## Mean nearest-neighbour distance, Fermi velocity and density of states near the Fermi level of crystals of space group R-3m: Calculated Values

For 15 crystals of space group R-3m, the mean nearest-neighbour distance, Fermi velocity and density of states near the Fermi level were calculated with PBE using SIESTA 5.4.2, and the table gives the results.

<table>
<tr><th>crystal</th><th>mean nearest-neighbour distance (Å)</th><th>mean Fermi velocity (×10⁵ m/s)</th><th>DOS within 0.2 eV of the Fermi level (states/eV per atom)</th></tr>
<tr><td>Y2C</td><td>2.4825</td><td>2.173</td><td>0.9</td></tr>
<tr><td>Lu</td><td>3.3981</td><td>2.586</td><td>1.6</td></tr>
<tr><td>InCo</td><td>2.6939</td><td>2.826</td><td>1.0</td></tr>
<tr><td>TiCu</td><td>2.7099</td><td>3.230</td><td>1.2</td></tr>
<tr><td>Ca2P</td><td>2.8363</td><td>3.293</td><td>0.6</td></tr>
<tr><td>Zn2SeS</td><td>2.6168</td><td>3.617</td><td>0.2</td></tr>
<tr><td>TiTaSi2</td><td>2.5549</td><td>3.967</td><td>0.6</td></tr>
<tr><td>AuPd</td><td>2.8587</td><td>5.114</td><td>0.6</td></tr>
<tr><td>AlInP2</td><td>2.6200</td><td>5.624</td><td>0.5</td></tr>
<tr><td>Ag2PSe</td><td>2.6573</td><td>6.611</td><td>0.5</td></tr>
<tr><td>GaInP2</td><td>2.6567</td><td>6.674</td><td>0.6</td></tr>
<tr><td>Cu2SbBr</td><td>2.7304</td><td>6.962</td><td>0.3</td></tr>
<tr><td>Al2TeN</td><td>2.4267</td><td>7.813</td><td>0.3</td></tr>
<tr><td>AlIn</td><td>3.1063</td><td>13.304</td><td>0.5</td></tr>
<tr><td>AlCd</td><td>3.0036</td><td>14.642</td><td>0.3</td></tr>
</table>

The largest mean nearest-neighbour distance in the table belongs to Lu, at 3.3981 Å, and the smallest to Al2TeN, at 2.4267 Å. The density of states near the Fermi level does not follow the mean nearest-neighbour distance in any clear way here. For TiCu, the mean nearest-neighbour distance is 2.7099 Å and the density of states near the Fermi level 1.2 states/eV per atom. For Cu2SbBr, these are 2.7304 Å and 0.3 states/eV per atom, close in the first but not in the second.